The maximum shift of a host atom, outward shift of the neighbours and defect formation energy of point defects in crystals that contain silicon

Listed here are 12 point defects in crystals that contain silicon with their maximum shift of a host atom, outward shift of the neighbours and defect formation energy, all calculated with PET-OMat-S using UPET.

```
crystal	crystal structure	defect	max. shift of a host atom (Å)	mean outward shift of neighbours (Å)	defect formation energy (eV)
SiGeO4	Cmmm	Ge-on-Si antisite, cell of 48 atoms	0.1	0.08	3.017
Si2GeSn	R3m	Sn-on-Ge antisite, cell of 52 atoms	0.1	0.14	0.119
Si4GeC5	I-4m2	Si-on-Ge antisite, cell of 50 atoms	0.1	-0.07	-1.339
SiC3	R3m	C vacancy (next to 3 C and 1 Si), −0.75% biaxial strain in the (0001) plane, cell of 27 atoms	0.3	0.18	2.494
TiNbMoSi6	P2	Mo-on-Ti antisite, cell of 36 atoms	0.0	0.00	0.355
Mg2SiSnN4	I-4	Si-on-Mg antisite (site 2 of 2), cell of 40 atoms	0.3	-0.27	1.908
Hf3Si3N8	R3	Hf vacancy, cell of 27 atoms	0.3	0.07	10.899
Si3Ge3N8	C2	N vacancy (site 2 of 4), cell of 27 atoms	0.1	-0.06	2.851
HfSiC2	P6_3mc	Si-on-C antisite (next to 1 Hf and 3 Si), cell of 32 atoms	0.7	0.30	0.343
Mo3Si	Pm-3n	Si vacancy, cell of 31 atoms	0.0	-0.03	3.520
SiGe6	R-3m	Ge-on-Si antisite, cell of 56 atoms	0.1	0.04	-0.089
Ti2PdIrSi4	Pm	Ti-on-Ir antisite, cell of 32 atoms	0.1	0.08	-0.427
```

There is no evident connection here between defect formation energy and maximum shift of a host atom.

Each defect is neutral. Its energy is given for exchange of atoms with the pure elements.